### Computed Young's modulus, Debye temperature and bulk modulus for crystals that contain calcium

The following table gives Young's modulus, Debye temperature and bulk modulus for 11 crystals that contain calcium. The values were obtained with SevenNet-0, as implemented in SevenNet 0.13.0.

| crystal | Young's modulus (GPa) | elastic Debye temperature (K) | bulk modulus (GPa) |
|---|---|---|---|
| Ca3MgTe8 (R-3) | 10.42 | 91.45 | 33.41 |
| CaSnO3 (cubic perovskite) | 215.77 | 569.54 | 150.84 |
| CaMg2Sn2S5 (I4/mmm) | 48.88 | 265.78 | 56.30 |
| Ca2LuRuO6 (C2/m) | 151.85 | 446.34 | 145.33 |
| Ca3InO (Pm-3m) | 75.78 | 335.79 | 51.53 |
| CaZrO2F2 (R3m) | 144.08 | 506.40 | 124.14 |
| Ba3Sr2CaO6 (P-62m) | 80.07 | 300.35 | 71.95 |
| Ca3BPO3 (P6_3/mmc) | 89.18 | 479.10 | 57.95 |
| CaCuAuSn2 (P1) | 25.92 | 129.10 | 55.72 |
| Ca3ZnSe4 (Pm-3m) | 65.12 | 279.21 | 52.09 |
| Ca2MgSbN (P4/mmm) | 90.36 | 366.18 | 69.32 |

The Young's modulus and the Debye temperature tend to rise together: a higher Young's modulus usually comes with a higher Debye temperature. The tendency fails for Ca2LuRuO6 and CaZrO2F2. Although Ca2LuRuO6 has the higher Young's modulus, 151.85 GPa against 144.08 GPa, its Debye temperature of 446.34 K is lower than the 506.40 K of CaZrO2F2.